### Table of Fermi velocity and density of states near the Fermi level for crystals that contain aluminium

I used FLEUR MaX-R8.1 with PBE to calculate the Fermi velocity and density of states near the Fermi level of 18 crystals that contain aluminium. The table collects the results. Before the calculations, the crystal structures had been relaxed with PBEsol. No calculation was needed for the mean atomic mass, since the formula fixes it.

```
crystal                mean Fermi velocity (×10⁵ m/s)  mean atomic mass (u)  DOS within 0.2 eV of the Fermi level (states/eV per atom)
Ti2AlPt (P4/mmm)                                  3.1                 79.45                                                       1.14
Ti3Al (I4/mmm)                                    2.1                 42.65                                                       1.03
Ti2AlIr (P4/mmm)                                  3.1                 78.73                                                       1.00
AlRu3 (Immm)                                      3.2                 82.55                                                       0.91
AlCo (P3m1)                                       2.4                 42.96                                                       0.89
NbAlMo2 (P4/mmm)                                  3.6                 77.95                                                       0.84
AlRu (CsCl type)                                  5.7                 64.03                                                       0.77
TaAlCo2 (P4/mmm)                                  3.6                 81.45                                                       0.73
NbAlCo2 (P4/mmm)                                  3.9                 59.44                                                       0.72
ZrAlC2 (P4/mmm)                                   4.4                 35.56                                                       0.60
BaAlAg2 (R-3m)                                    5.7                 95.01                                                       0.55
AlNi2Cu (Pmm2)                                    4.0                 51.98                                                       0.54
AlIn3 (I4/mmm)                                   12.3                 92.86                                                       0.41
ZnAlGe (P4mm)                                    10.1                 55.00                                                       0.38
AlCu (CsCl type)                                  8.9                 45.26                                                       0.32
AlPd (CsCl type)                                 10.6                 66.70                                                       0.31
AlGaAu (half-Heusler)                            11.4                 97.89                                                       0.29
AlWC2 (P-6m2)                                     8.0                 58.71                                                       0.23
```

The density of states near the Fermi level of Ti2AlPt, 1.14 states/eV per atom, is the highest in the table, and that of AlWC2, 0.23 states/eV per atom, is the lowest. In most pairs of crystals, the one with the higher density of states near the Fermi level has the lower Fermi velocity. I note AlIn3 and AlWC2 as one departure from the rule. The density of states near the Fermi level of AlIn3 (0.41 states/eV per atom) is higher than that of AlWC2 (0.23 states/eV per atom), and still its Fermi velocity, 12.3 ×10⁵ m/s, is higher than 8.0 ×10⁵ m/s. The tendency likewise fails for AlRu and AlNi2Cu. With 0.77 states/eV per atom, AlRu has the higher density of states near the Fermi level of the two (AlNi2Cu: 0.54 states/eV per atom), and still its Fermi velocity of 5.7 ×10⁵ m/s is higher than the 4.0 ×10⁵ m/s of AlNi2Cu. I split the table into the 3 crystals that contain titanium and the others. The mean density of states near the Fermi level is 1.06 states/eV per atom for the first group and 0.57 states/eV per atom for the second.